**A computational survey of density and volume per atom in crystals that contain gold**

Using LAMMPS 22 Jul 2025 at the EAM level, I obtained the density and volume per atom for 12 crystals that contain gold, as tabulated below. Unlike the other columns, the mean atomic mass requires no calculation and is derived from the formula alone.

```
crystal,density (g/cm³),volume per atom (Å³),mean atomic mass (u)
ZrAu4 (Pnma),15.521,18.81,175.8
Au3Mo (Fm-3m),16.599,17.18,171.7
AgAu3 (C2/m),17.236,16.83,174.7
Ag3Au5 (I4/mmm),16.204,16.76,163.6
AuPt (P4/nmm),20.131,16.17,196.0
AuPd (Imma),15.906,15.84,151.7
CuAu3 (Cmmm),17.201,15.80,163.6
Cu2Ag3Au3 (P-4m2),13.738,15.74,130.2
AuPt2 (C2/c),20.852,15.59,195.7
CuAu2 (I4/mmm),16.552,15.30,152.5
Ni3Au5 (P4mm),16.294,14.79,145.1
AlNiCuAu (F-43m),10.239,14.04,86.5
```

- A higher mean atomic mass mostly goes along with a higher density in this set.
- Compare ZrAu4 and CuAu2. The mean atomic mass of ZrAu4 is higher (175.8 u against 152.5 u), but its density is lower (15.521 g/cm³ against 16.552 g/cm³), contrary to the tendency.
- The lower density of ZrAu4 compared with CuAu2 comes from its larger volume per atom, 18.81 Å³ against 15.30 Å³. Density equals the mean atomic mass over the volume per atom, so the extra room outweighs the heavier atoms of ZrAu4.
- AuPt2 shows the highest density in the table, 20.852 g/cm³, while AlNiCuAu shows the lowest, 10.239 g/cm³.